### Results for films that contain hafnium: density of states near the Fermi level and mean nearest-neighbour distance

The table lists density of states near the Fermi level and mean nearest-neighbour distance for 14 films that contain hafnium, calculated with PBEsol in the unnamed plane-wave code.

| crystal | crystal structure | film | DOS within 0.2 eV of the Fermi level (states/eV per atom) | mean nearest-neighbour distance (Å) |
|---|---|---|---|---|
| Hf10Au2Pd3(100) | – | 8 Å, Au at the surface | 0.90 | 2.8139 |
| HfNb2(11-20) | P-3m1 | 9.4 Å | 1.41 | 2.7337 |
| HfRe2(10-10) | P6_3/mmc | 9.0 Å | 0.97 | 2.6662 |
| Hf2TaSi2(100) | P4/mbm | 13.6 Å | 0.70 | 2.5636 |
| ZrHfSi2(010) | P2_1/c | 13.8 Å | 0.48 | 2.5539 |
| Sc4Hf2Pt9Si6(010) | – | 13 Å, Hf at the surface | 0.39 | 2.5321 |
| HfCr2(10-10) | P6_3/mmc | 13.0 Å | 1.02 | 2.5244 |
| HfFe6Ge6(10-11) | P6/mmm | 11.3 Å | 0.90 | 2.4445 |
| Hf3TiC4(110) | P4/mmm | 11.4 Å | 0.16 | 2.2066 |
| Hf2TiC3(110) | I4/mmm | 11.3 Å | 0.15 | 2.1917 |
| Hf3N2(11-20) | R-3m | 11.2 Å | 0.46 | 2.1689 |
| HfTiN(100) | Cmmm | 10.4 Å | 0.66 | 2.1069 |
| Sc2Hf3B10(11-20) | – | 8 Å, Sc at the surface | 0.38 | 1.9700 |
| Hf2TaSi3C6(11-20) | – | 10 Å, Ta at the surface | 0.23 | 1.9255 |

- Mean nearest-neighbour distance and density of states near the Fermi level tend to move together here. Crystals with a larger mean nearest-neighbour distance mostly show a higher density of states near the Fermi level.
- Hf2TaSi2(100) and HfCr2(10-10) do not follow this tendency. Hf2TaSi2(100) has the larger mean nearest-neighbour distance (2.5636 Å against 2.5244 Å), but its density of states near the Fermi level is lower (0.70 states/eV per atom against 1.02 states/eV per atom).
- Likewise, ZrHfSi2(010) has a larger mean nearest-neighbour distance than HfFe6Ge6(10-11) (2.5539 Å against 2.4445 Å) and yet a density of states near the Fermi level that is lower (0.48 states/eV per atom against 0.90 states/eV per atom).